**Defect formation energy, maximum shift of a host atom, outward shift of the neighbours and gap between filled and empty levels of point defects in crystals that contain sulfur, a worked exercise**

The defect formation energy, maximum shift of a host atom, outward shift of the neighbours and gap between filled and empty levels of 8 point defects in crystals that contain sulfur appear in the table that follows. They come from calculations with LDA, carried out in CP2K.

| crystal | crystal structure | defect | defect formation energy (eV) | max. shift of a host atom (Å) | mean outward shift of neighbours (Å) | gap between filled and empty levels (eV) |
|---|---|---|---|---|---|---|
| Hg2SeS | P-4m2 | Hg vacancy, cell of 31 atoms | 1.85 | 0.360 | -0.268 | 0.00 |
| Mo2TeSe2S | P3m1 | Mo-on-Se antisite (site 1 of 2), cell of 24 atoms | 4.69 | 0.143 | -0.140 | 0.00 |
| SnS2 | CdI2 type | S-on-Sn antisite, +1% biaxial strain in the (0001) plane, cell of 27 atoms | 3.17 | 0.093 | -0.085 | 0.70 |
| Ge2TeS | Pm | S vacancy, cell of 31 atoms | 2.05 | 2.553 | -0.899 | 0.00 |
| GeSeS | – | S-on-Se antisite, sheet, cell of 36 atoms | -0.46 | 0.035 | -0.020 | 0.05 |
| TiSnSe2S2 | P3m1 | Ti vacancy, cell of 23 atoms | 5.44 | 1.158 | 0.195 | 0.55 |
| Sn4SeS7 | Cm | Se-on-Sn antisite (site 3 of 4), cell of 24 atoms | 1.82 | 0.024 | -0.018 | 0.71 |
| Mo4Te3Se2S3 | Cm | Mo vacancy (next to 2 S, 2 Se and 2 Te), cell of 23 atoms | 4.60 | 0.411 | -0.029 | 0.00 |

Crystals with a larger gap between filled and empty levels tend, on the whole, to have a larger outward shift of the neighbours as well. Compare the S-on-Sn antisite in SnS2 with the S-on-Se antisite in GeSeS: the S-on-Sn antisite in SnS2 has the larger gap between filled and empty levels, 0.70 eV as against 0.05 eV, and yet its outward shift of the neighbours (-0.085 Å) is smaller than that of the S-on-Se antisite in GeSeS (-0.020 Å). Taking the 3 crystals that contain tin on their own, we find a mean gap between filled and empty levels of 0.65 eV. For the remainder the mean is 0.01 eV. The defects are neutral, and their energies are for atoms exchanged with the pure elements.